# Crystals of four elements: minimum direct gaps

I ran PBE calculations in PySCF 2.15.1 for 11 crystals of four elements, and the table gives the resulting minimum direct gaps. These values refer to structures relaxed beforehand with PBEsol. The mean atomic mass is not a result of the calculations. It follows directly from the formula.

| crystal | structure | mean atomic mass (u) | minimum direct gap (eV) |
|---|---|---|---|
| BaHf2SnO6 | P4/mmm | 71 | 3.2 |
| BaSrHf2O6 | R3m | 68 | 3.7 |
| SrHf2SnO6 | P4/mmm | 66 | 3.1 |
| ZrTiPb2O6 | Amm2 | 65 | 2.2 |
| CaHf2SnO6 | P4/mmm | 61 | 2.8 |
| CsLiTa2O6 | Fm-3m | 60 | 2.1 |
| TaNbCu6S8 | P-42m | 57 | 2.0 |
| Ba2TiSnO6 | P4/mmm | 54 | 2.1 |
| Ba2TiSnO6 | Pmm2 | 54 | 2.4 |
| BaTi2PbO6 | P4/mmm | 54 | 1.9 |
| YGaInN3 | P3m1 | 53 | 1.4 |

YGaInN3 shows the smallest minimum direct gap (1.4 eV), and BaSrHf2O6 the largest (3.7 eV). On the whole, the minimum direct gap follows the mean atomic mass: where the mean atomic mass is higher, the minimum direct gap is usually larger too. An exception is CsLiTa2O6: its mean atomic mass (60 u) is higher than that of Ba2TiSnO6 (Pmm2) (54 u), yet its minimum direct gap (2.1 eV) is smaller than that of Ba2TiSnO6 (Pmm2) (2.4 eV). The 4 crystals that contain hafnium have a mean minimum direct gap of 3.2 eV, against 2.0 eV for the others.